Table of density and volume per atom for crystals that contain oxygen

Listed below are the density and volume per atom of 12 crystals that contain oxygen, each computed at the CHGNet 0.3.0 level with the chgnet package.

| crystal | structure | density (g/cm³) | volume per atom (Å³) |
|---|---|---|---|
| Al2CoO4 | spinel | 4.283 | 9.80 |
| HfTiO4 | P-4m2 | 7.411 | 10.84 |
| LiTaO3 | R-3c | 7.115 | 11.01 |
| HfO2 | Pca2_1 | 10.300 | 11.31 |
| HfSn3O8 | Pmm2 | 7.803 | 11.75 |
| CaTiO3 | Amm2 | 3.717 | 12.15 |
| TaNbO4 | P-42_1m | 7.691 | 12.16 |
| SrTiO3 | Imma | 4.972 | 12.26 |
| ZrHfO4 | I4_1md | 7.095 | 13.02 |
| FeAsO3 | R3m | 4.323 | 13.73 |
| Y2TaNbO8 | C222 | 5.258 | 15.25 |
| MgSn5O6 | Cm | 4.994 | 19.78 |

Within this table, the volume per atom could not be predicted from the density. The density was obtained as the mean atomic mass divided by the volume per atom. With the mass in u and the volume in Å³, the quotient was multiplied by 1.6605 to give g/cm³. With 4.972 g/cm³ and 4.994 g/cm³, SrTiO3 and MgSn5O6 hardly differed in density. Their volume per atom, however, was 12.26 Å³ and 19.78 Å³.